**Crystals of space group P6_3/mmc: effective electron mass and minimum direct gap**

For 7 crystals of space group P6_3/mmc, the effective electron mass and minimum direct gap listed here come from calculations with LDA, carried out in Quantum ESPRESSO 7.5. All values refer to crystal structures that were relaxed beforehand with PBEsol.

```
crystal  electron mass (mₑ)  minimum direct gap (eV)
AlCuO2                0.703                     2.50
LiAlC                 0.322                     2.22
LiO                   0.925                     2.13
LiInC                 0.063                     0.40
LiBC                  0.178                     1.33
AlAgO2                0.516                     2.66
LiGaC                 0.259                     1.74
```

The minimum direct gap spans a range from 0.40 eV for LiInC up to 2.66 eV for AlAgO2. Broadly speaking, a larger minimum direct gap goes hand in hand with a larger effective electron mass in this table. AlAgO2 and LiO go against the tendency: AlAgO2 has the larger minimum direct gap of the two (2.66 eV against 2.13 eV), while its effective electron mass is smaller (0.516 mₑ against 0.925 mₑ). In the series LiBC 1.33 eV, LiAlC 2.22 eV, LiGaC 1.74 eV, LiInC 0.40 eV, one element moves down its group, but the minimum direct gap does not follow a single direction. Averaged over the 3 crystals that contain aluminium, the minimum direct gap comes to 2.46 eV. The remaining crystals average 1.40 eV.